For this exercise we computed the effective hole mass and minimum direct gap of 13 crystals that contain boron with GLLB-SC, using GPAW, and collected the results in the following table. The crystal structures used here had been relaxed beforehand with r2SCAN. The mean atomic mass in the table is not a result of the calculations, since it follows directly from the chemical formula.

```json
[
  {"crystal": "BSb (zinc blende)", "hole mass (mₑ)": 0.20, "minimum direct gap (eV)": 2.8, "mean atomic mass (u)": 66.3},
  {"crystal": "B4SbAsP2 (Pmm2)", "hole mass (mₑ)": 0.27, "minimum direct gap (eV)": 1.1, "mean atomic mass (u)": 37.7},
  {"crystal": "B3As2P (Imm2)", "hole mass (mₑ)": 0.26, "minimum direct gap (eV)": 2.4, "mean atomic mass (u)": 35.5},
  {"crystal": "B3AsP2 (Cmc2_1)", "hole mass (mₑ)": 0.34, "minimum direct gap (eV)": 1.8, "mean atomic mass (u)": 28.2},
  {"crystal": "GaBN2 (P3m1)", "hole mass (mₑ)": 0.70, "minimum direct gap (eV)": 4.5, "mean atomic mass (u)": 27.1},
  {"crystal": "B3P2N (Cmc2_1)", "hole mass (mₑ)": 0.37, "minimum direct gap (eV)": 1.4, "mean atomic mass (u)": 18.1},
  {"crystal": "Al2BN3 (P6_3mc)", "hole mass (mₑ)": 0.82, "minimum direct gap (eV)": 6.7, "mean atomic mass (u)": 17.8},
  {"crystal": "B2PN (P-4m2)", "hole mass (mₑ)": 0.29, "minimum direct gap (eV)": 0.8, "mean atomic mass (u)": 16.7},
  {"crystal": "AlBN2 (P3m1)", "hole mass (mₑ)": 0.97, "minimum direct gap (eV)": 6.4, "mean atomic mass (u)": 16.5},
  {"crystal": "Al3B5N8 (Cm)", "hole mass (mₑ)": 0.75, "minimum direct gap (eV)": 5.6, "mean atomic mass (u)": 15.4},
  {"crystal": "AlB2N3 (Cmc2_1)", "hole mass (mₑ)": 0.95, "minimum direct gap (eV)": 7.2, "mean atomic mass (u)": 15.1},
  {"crystal": "B6P (R-3m)", "hole mass (mₑ)": 0.61, "minimum direct gap (eV)": 3.8, "mean atomic mass (u)": 13.7},
  {"crystal": "BN (zinc blende)", "hole mass (mₑ)": 0.90, "minimum direct gap (eV)": 11.3, "mean atomic mass (u)": 12.4}
]
```

If you plot the effective hole mass against the minimum direct gap, most points follow a rising trend, so a larger minimum direct gap usually means a larger effective hole mass. Not every pair follows the trend. Compare BSb and B3P2N: the minimum direct gap is 2.8 eV for BSb and 1.4 eV for B3P2N, while the effective hole mass is 0.20 mₑ and 0.37 mₑ, so here the effective hole mass is smaller for the crystal whose minimum direct gap is larger. Of all the crystals here, AlBN2 has the largest effective hole mass (0.97 mₑ), while BSb has the smallest (0.20 mₑ).